## Results for films with (0001) faces that contain titanium, surface energy and mean nearest-neighbour distance

This log entry collects the surface energy and mean nearest-neighbour distance of 9 films with (0001) faces that contain titanium, calculated at the PBEsol level in GPAW 26.7.0.

| crystal | crystal structure | film | surface energy (J/m²) | mean nearest-neighbour distance (Å) |
|---|---|---|---|---|
| Ti3Al(0001) | P6_3/mmc | 9.2 Å | 2.162 | 2.745 |
| TiTa2(0001) | P-3m1 | 8.5 Å | 2.921 | 2.662 |
| ZrTi3(0001) | P6_3/mmc | 9.4 Å | 2.001 | 2.775 |
| HfTi3(0001) | P6_3/mmc | 9.3 Å | 2.062 | 2.758 |
| TiZnO3(0001) | R-3 | 13.8 Å | 0.641 | 1.895 |
| Ti(0001) | P6/mmm | 3.7 Å | 2.054 | 2.575 |
| Ti3In(0001) | P6_3/mmc | 7.1 Å | 1.957 | 2.849 |
| Ti3N2(0001) | R-3c | 4.8 Å | 3.105 | 1.940 |
| Ti2O3(0001) | R-3c | 9.3 Å | 1.853 | 1.930 |

Across these crystals, mean nearest-neighbour distance and surface energy do not follow each other in any evident way. Although TiZnO3(0001) and Ti2O3(0001) hardly differ in mean nearest-neighbour distance (1.895 Å versus 1.930 Å), their surface energy values, 0.641 J/m² and 1.853 J/m², are clearly different. Ti3In(0001) has the largest mean nearest-neighbour distance of the set, 2.849 Å, while the smallest mean nearest-neighbour distance is that of TiZnO3(0001), 1.895 Å.